## Crystals of space group P-1 that contain oxygen: calculated volume per atom, density and band gap

In the table below are the volume per atom, density and band gap of 17 crystals of space group P-1 that contain oxygen. These values were not taken from elsewhere but calculated by us with r2SCAN in VASP. The mean atomic mass depends only on the formula, so it is not an outcome of the calculations.

\begin{tabular}{lrrrr}
\hline
crystal & volume per atom (Å³) & density (g/cm³) & band gap (eV) & mean atomic mass (u) \\
\hline
Zn2AsO5 & 12.2 & 4.8 & 0.0 & 36 \\
V2AlGaO8 & 9.5 & 4.8 & 2.2 & 27 \\
K4PbO4 & 20.9 & 3.8 & 2.2 & 48 \\
In2PO5 & 12.6 & 5.6 & 2.7 & 43 \\
Y2TaNbO8 & 13.1 & 6.1 & 2.8 & 48 \\
HfSiGeSnO8 & 10.4 & 7.0 & 2.9 & 44 \\
Zr2HfTiO8 & 12.1 & 6.1 & 2.9 & 45 \\
Rb4SiO4 & 20.1 & 4.0 & 3.2 & 48 \\
ZrHfSn2O8 & 12.4 & 7.1 & 3.3 & 53 \\
CaGe2O5 & 11.4 & 4.8 & 3.4 & 33 \\
LiHC2O2 & 9.7 & 1.8 & 3.6 & 11 \\
CaCd3C4O12 & 12.1 & 4.2 & 3.7 & 31 \\
Ba2Sr2Zr3HfO12 & 14.3 & 6.3 & 4.0 & 55 \\
LaB2BrO4 & 14.1 & 4.5 & 4.1 & 38 \\
Ba2Sr2ZrHf3O12 & 14.1 & 7.4 & 4.2 & 63 \\
Na5H7Se4O18 & 11.7 & 3.0 & 4.2 & 21 \\
Hf3SnO8 & 13.8 & 7.8 & 4.6 & 65 \\
\hline
\end{tabular}

Among these crystals, K4PbO4 has the largest volume per atom, at 20.9 Å³, while V2AlGaO8 has the smallest, at 9.5 Å³. On the whole, crystals with a higher mean atomic mass also tend to have a larger volume per atom, although the trend is not without exceptions. Against this trend, Hf3SnO8 combines a higher mean atomic mass than K4PbO4 (65 u versus 48 u) with a volume per atom that is smaller (13.8 Å³ versus 20.9 Å³). It should be kept in mind that these calculations say nothing about whether every crystal listed can be synthesised, and some are known only from theory.